Computed band gaps of crystals of space group I-4

I calculated the band gaps of 6 crystals of space group I-4 with RPBE in GPAW. The results are in the table. Structure relaxation was done earlier, with PBE. Unlike the other columns, the mean atomic mass follows directly from the formula.

```
crystal     band gap (eV)  mean atomic mass (u)
TaMoSb2O8            0.00                 54.03
TaReSb2O8            0.00                 61.56
Al4GaP5              1.73                 33.25
Al4GaSb5             1.04                 78.65
MgZnSiSnN4           1.66                 36.56
Al4GaAs5             1.57                 55.23
```

- With one element replaced by the next down its group, the band gap falls throughout: Al4GaP5 1.73 eV, Al4GaAs5 1.57 eV, Al4GaSb5 1.04 eV.
- On the whole, the band gap is smaller where the mean atomic mass is higher.
- An exception is Al4GaSb5: its mean atomic mass is higher than that of TaMoSb2O8 (78.65 u against 54.03 u), yet its band gap is larger (1.04 eV against 0.00 eV).
- Split the table by whether the crystals contain antimony: the 3 that do average 0.35 eV in band gap, the others 1.65 eV.

RPBE usually gives band gaps smaller than the measured values.